Computed minimum direct gap and surface energy for a set of films that contain sulfur

Here the calculated minimum direct gap and surface energy are shown for 11 films that contain sulfur. The values come from PBEsol calculations carried out in GPAW 26.7.0.

```
crystal         crystal structure    film  minimum direct gap (eV)  surface energy (J/m²)
MgCdTeS(11-20)                R3m   8.6 Å                    1.816                    0.3
CdHgS2(10-10)              P6_3mc   7.2 Å                    0.817                    0.4
PbS(11-20)              NiAs type   8.1 Å                    1.020                    0.3
CdPbS2(10-10)                R-3m   5.8 Å                    1.113                    0.5
KHS(110)                   P2_1/m   9.5 Å                    3.201                    0.1
RbSO2F(001)                P2_1/m  13.6 Å                    4.054                    0.1
Cd2TeS(11-20)                 R3m   4.4 Å                    2.064                    0.2
Na3PS4(001)                 I-43m  10.4 Å                    2.475                    0.3
HgS(110)              zinc blende   6.3 Å                    0.881                    0.3
NaBiS2(010)                  Fdd2  11.6 Å                    0.867                    0.3
ZrS2(010)                  P2_1/c  12.7 Å                    0.990                    1.1
```

The minimum direct gap mostly runs against the surface energy, so that a higher surface energy tends to come with a smaller minimum direct gap. NaBiS2(010) and CdPbS2(10-10) are one counterexample. The surface energy of CdPbS2(10-10) (0.5 J/m²) is higher than that of NaBiS2(010) (0.3 J/m²), but the minimum direct gap of CdPbS2(10-10) (1.113 eV) is larger than that of NaBiS2(010) (0.867 eV). The two ends of the minimum direct gap column are RbSO2F(001), whose value of 4.054 eV is the largest, and CdHgS2(10-10), whose value of 0.817 eV is the smallest.